Calculated density and volume per atom of crystals that contain nitrogen

For 9 crystals that contain nitrogen, the density and volume per atom were calculated with LDA, using VASP 6.6.1, and are collected in the following table. The column with the mean atomic mass is given by the formula alone and is not a calculated result.

```
crystal  structure  mean atomic mass (u)  density (g/cm³)  volume per atom (Å³)
Be3N2        P-3m1                  11.0              3.0                   6.2
BN            Imm2                  12.4              3.6                   5.8
BN       NiAs type                  12.4              3.9                   5.2
ZrAl3N4     P4/mmm                  28.5              5.1                   9.3
TiNCl         Pmmn                  32.4              3.4                  15.7
GaN         P6_3mc                  41.9              6.3                  11.1
GaN      NiAs type                  41.9              7.4                   9.4
CdSiN2       P-4m2                  42.1              6.1                  11.5
Ta2N         P-31m                 125.3             16.1                  12.9
```

The volume per atom is largest for TiNCl (15.7 Å³) and smallest for BN (NiAs type) (5.2 Å³). The mean atomic mass and the volume per atom broadly rise together: the crystals with a higher mean atomic mass mostly have a larger volume per atom. This does not hold for CdSiN2 and TiNCl. The mean atomic mass of CdSiN2 is higher (42.1 u against 32.4 u), but its volume per atom is smaller, at 11.5 Å³ against 15.7 Å³.